# Calculated effective electron mass and minimum direct gap of crystals that contain bismuth

The table lists the effective electron mass and minimum direct gap of 6 crystals that contain bismuth, calculated with WC in SIESTA. The geometries used here come from an earlier relaxation with PBE.

| crystal | electron mass (mₑ) | minimum direct gap (eV) |
|---|---|---|
| TaBiO4 (I4_1/a) | 1.148 | 3.49 |
| Bi4PClO4 (C2/m) | 0.179 | 0.34 |
| BiSbO4 (I4_1/a) | 0.721 | 2.18 |
| Ba2Bi2O5 (P2_1/c) | 0.666 | 2.02 |
| BiVO4 (I4_1/a) | 1.092 | 2.21 |
| LaAl2BiO6 (R32) | 0.317 | 2.63 |

As a tendency, the minimum direct gap increases with the effective electron mass. Compared with LaAl2BiO6, BiSbO4 goes against the tendency. Its effective electron mass is larger (0.721 mₑ against 0.317 mₑ), but its minimum direct gap is smaller (2.18 eV against 2.63 eV). The minimum direct gap ranges from 0.34 eV for Bi4PClO4 to 3.49 eV for TaBiO4.